This table collects the minimum direct gaps of 8 crystals of three elements. The values come from PBE0+D3(BJ)-ATM calculations carried out in the unnamed plane-wave code. Relaxation of the structures was done separately, with PBE, before the present calculations. Unlike the other columns, the mean atomic mass requires no calculation, only the formula.

| crystal | mean atomic mass (u) | minimum direct gap (eV) |
|---|---|---|
| YPO4 (I4_1/amd) | 31 | 8.537 |
| ZrHfSe4 (P-4m2) | 98 | 1.747 |
| LuPO4 (I4_1/amd) | 45 | 8.459 |
| Zn3CdO4 (P3m1) | 47 | 2.369 |
| BiPO4 (I4_1/amd) | 51 | 6.583 |
| GeSe2O6 (P2_1/c) | 36 | 5.780 |
| In5AsP4 (R3m) | 77 | 1.439 |
| HfSe2O6 (P2_1/c) | 48 | 6.482 |

The minimum direct gap and the mean atomic mass broadly move in opposite directions across the table. Compare BiPO4 and Zn3CdO4. The minimum direct gap is larger for BiPO4 (6.583 eV) than for Zn3CdO4 (2.369 eV), while the mean atomic mass is higher for BiPO4 (51 u) than for Zn3CdO4 (47 u). The largest minimum direct gap in the table belongs to YPO4 (8.537 eV), the smallest to In5AsP4 (1.439 eV).